Maximum gap near the Fermi level, distance to the site's neighbours and change in volume per atom for a set of point defects in crystals that contain cadmium

Shown below are 20 point defects in crystals that contain cadmium with their maximum gap near the Fermi level, distance to the site's neighbours and change in volume per atom. All values were calculated with PBE using Quantum ESPRESSO.

| crystal | crystal structure | defect | max. gap near the Fermi level (eV) | mean distance to neighbours (Å) | change in volume (%) |
|---|---|---|---|---|---|
| CdTe | zinc blende | Cl-doped, cell of 32 atoms | 0.49 | 2.92 | 0.55 |
| CdS | wurtzite | 5.56% Br | 1.05 | 2.91 | 2.48 |
| BaCd2P2 | P-3m1 | S-doped, cell of 30 atoms | 0.58 | 2.86 | 0.90 |
| Cd6Se5S | Cm | Te-doped, cell of 36 atoms | 0.53 | 2.82 | 1.17 |
| HgCdSe2 | P-4m2 | Sb-doped, +0.5% biaxial strain in the (001) plane, cell of 32 atoms | 0.42 | 2.81 | 1.27 |
| Al2CdTe4 | I-4 | Au-doped, cell of 35 atoms | 1.33 | 2.77 | -0.76 |
| CdBiS2Br | C2/m | As-doped, cell of 30 atoms | 1.28 | 2.76 | 1.16 |
| ZnCdSe2 | R3m | In-doped, cell of 28 atoms | 0.41 | 2.74 | 3.03 |
| ZrCd2O4 | spinel | Cl-doped, cell of 28 atoms | 1.69 | 2.72 | 5.94 |
| Cd4TeSe3 | P3m1 | P-doped, +2.4% biaxial strain in the (0001) plane, cell of 32 atoms | 0.33 | 2.56 | -0.17 |
| Zn2CdSeS2 | Cm | 25% P | 0.58 | 2.44 | -0.05 |
| Zn3CdS4 | P-43m | Ga-doped, cell of 32 atoms | 1.46 | 2.43 | 1.57 |
| ZnCdSeS | R3m | 25% P | 0.77 | 2.40 | -0.53 |
| Mg2CdO3 | Immm | 16.7% F | 0.89 | 2.39 | 8.25 |
| CdF2 | fluorite | Sb-doped, cell of 24 atoms | 2.54 | 2.33 | 3.51 |
| Mg3Zn2CdO6 | P3m1 | Bi-doped, cell of 36 atoms | 0.47 | 2.30 | 4.39 |
| Mn3Cd2O8 | P6_3mc | F-doped, cell of 26 atoms | 0.57 | 2.14 | 1.37 |
| MgZn4CdO6 | P3m1 | In-doped, cell of 36 atoms | 0.28 | 2.11 | 2.06 |
| CdAl2O4 | spinel | Cu-doped, cell of 28 atoms | 2.01 | 2.01 | -2.49 |
| CdSiO3 | R32 | Li-doped, cell of 40 atoms | 2.01 | 1.90 | -1.89 |

The maximum gap near the Fermi level ranges from 0.28 eV for In-doped MgZn4CdO6 to 2.54 eV for Sb-doped CdF2. The maximum gap near the Fermi level does not follow the distance to the site's neighbours in any clear way for these crystals. Of the crystals listed, 6 contain selenium. Their mean maximum gap near the Fermi level is 0.51 eV, while that of the others is 1.19 eV. Although their distance to the site's neighbours is almost identical, at 2.77 Å for Au-doped Al2CdTe4 and 2.74 Å for In-doped ZnCdSe2, the two differ clearly in maximum gap near the Fermi level, with 1.33 eV and 0.41 eV.